# Comparison of elastic constant C33, mean nearest-neighbour distance, elastic constant C11 and bulk modulus across crystals that contain aluminium

The following values of elastic constant C33, mean nearest-neighbour distance, elastic constant C11 and bulk modulus were computed for 11 crystals that contain aluminium. All calculations were performed with PET-OMat-S in UPET 0.3.1.

| crystal | structure | C33 (GPa) | mean nearest-neighbour distance (Å) | C11 (GPa) | bulk modulus (GPa) |
|---|---|---|---|---|---|
| TiNbAl2Pt4 | P4/mmm | 305.04 | 2.7605 | 238.9 | 189.2 |
| AlFe2Co4Ge | P4/nmm | 248.18 | 2.4643 | 327.2 | 188.4 |
| Al3Co | P6_3/mmc | 242.06 | 2.4415 | 207.7 | 124.1 |
| MnAl2Si | P6_3/mmc | 228.39 | 2.4638 | 229.6 | 136.0 |
| Al10NiW | P312 | 208.75 | 2.7389 | 178.5 | 110.7 |
| Al4Ni5Cu | P4/mmm | 190.90 | 2.4787 | 180.6 | 160.7 |
| Mn4Al3 | I4/mmm | 185.90 | 2.4423 | 282.7 | 156.7 |
| Ti2Al3AgRu4 | P4mm | 163.99 | 2.6105 | 291.9 | 156.2 |
| Al4CuRu | R-3m | 163.37 | 2.5218 | 144.9 | 104.8 |
| AlGaPt | R-3m | 148.47 | 2.5606 | 150.0 | 110.3 |
| BaAl3Cu | I4mm | 70.74 | 2.7579 | 95.1 | 52.3 |

If the crystals are compared pairwise, the one with the higher elastic constant C11 mostly also has the higher bulk modulus. An exception to this is found in MnAl2Si and Al4Ni5Cu. The elastic constant C11 of MnAl2Si is higher (229.6 GPa against 180.6 GPa), yet its bulk modulus is lower, at 136.0 GPa compared with 160.7 GPa. Another case of this kind is found when Ti2Al3AgRu4 is compared with TiNbAl2Pt4. The higher elastic constant C11 belongs to Ti2Al3AgRu4 (291.9 GPa versus 238.9 GPa), but a bulk modulus of 156.2 GPa is obtained for it, which is lower than the 189.2 GPa of TiNbAl2Pt4. Of the crystals listed, TiNbAl2Pt4 has the highest bulk modulus (189.2 GPa), while BaAl3Cu has the lowest bulk modulus (52.3 GPa).